Below are the density and mean nearest-neighbour distance of 8 crystals that contain hafnium. The values come from HISS calculations done in the unnamed plane-wave code, not from measurement. Unlike the other columns, the mean atomic mass is simply worked out from the formula.

| crystal | structure | density (g/cm³) | mean nearest-neighbour distance (Å) | mean atomic mass (u) |
|---|---|---|---|---|
| HfSiC2 | P-4m2 | 7.40 | 1.9898 | 58 |
| HfO2 | P4_2/nmc | 10.66 | 2.0658 | 70 |
| Ba2HfTiO6 | P4/mmm | 7.36 | 2.1608 | 60 |
| Hf2N | Pnnm | 13.45 | 2.2268 | 124 |
| HfN | NiAs type | 13.90 | 2.2584 | 96 |
| Hf4C3N | Pm-3m | 13.02 | 2.3011 | 96 |
| HfMo2 | cubic Laves | 11.56 | 2.8127 | 123 |
| HfW2 | cubic Laves | 16.70 | 2.8319 | 182 |

The mean nearest-neighbour distance ranges from 1.9898 Å for HfSiC2 to 2.8319 Å for HfW2. As a rule, the mean nearest-neighbour distance tends to be larger where the mean atomic mass is higher.

Against the tendency, the mean nearest-neighbour distance of Hf2N is smaller than that of Hf4C3N (2.2268 Å against 2.3011 Å), even though Hf2N has the higher mean atomic mass (124 u against 96 u). With 124 u and 123 u, Hf2N and HfMo2 are nearly equal in mean atomic mass, yet the mean nearest-neighbour distance is 2.2268 Å for Hf2N and 2.8127 Å for HfMo2.